Calculations with SevenNet-l3i5+D3(BJ) in SevenNet supply the substitution energy and distance to the site's neighbours of the 11 point defects in crystals that contain selenium gathered in the following table.

```
crystal,crystal structure,defect,substitution energy (eV),mean distance to neighbours (Å)
Ga3InSe2S2,P3m1,"P-doped, cell of 32 atoms",1.31,2.3106
ZnCdSeS,R3m,"Al-doped, cell of 32 atoms",-0.41,2.3312
Ga3InSeS3,P3m1,"As-doped, cell of 32 atoms",1.43,2.4081
PtSeS,P3m1,"Ti-doped, cell of 24 atoms",-2.27,2.5452
Sb4Se3SI4,Pm,"P-doped, cell of 24 atoms",0.87,2.6061
WSeS,P-6m2,"Te-doped, cell of 48 atoms",0.95,2.7076
W3MoTe2Se6,Pmm2,"I-doped, cell of 24 atoms",0.02,2.7140
Sn4Se5S3,Pm,"As-doped, cell of 24 atoms",1.23,2.7205
GaIn3Se3S,P3m1,"Te-doped, cell of 32 atoms",0.79,2.8176
GaInSeS,Cm,"Sb-doped, cell of 36 atoms",1.56,2.8299
Hf2TeSeS2,Pm,"Y-doped, cell of 24 atoms",-0.43,2.8425
```

At the top of the range in substitution energy stands Sb-doped GaInSeS with 1.56 eV, while Ti-doped PtSeS, with -2.27 eV, sits at the bottom. In this table the substitution energy and the distance to the site's neighbours show no clear relation.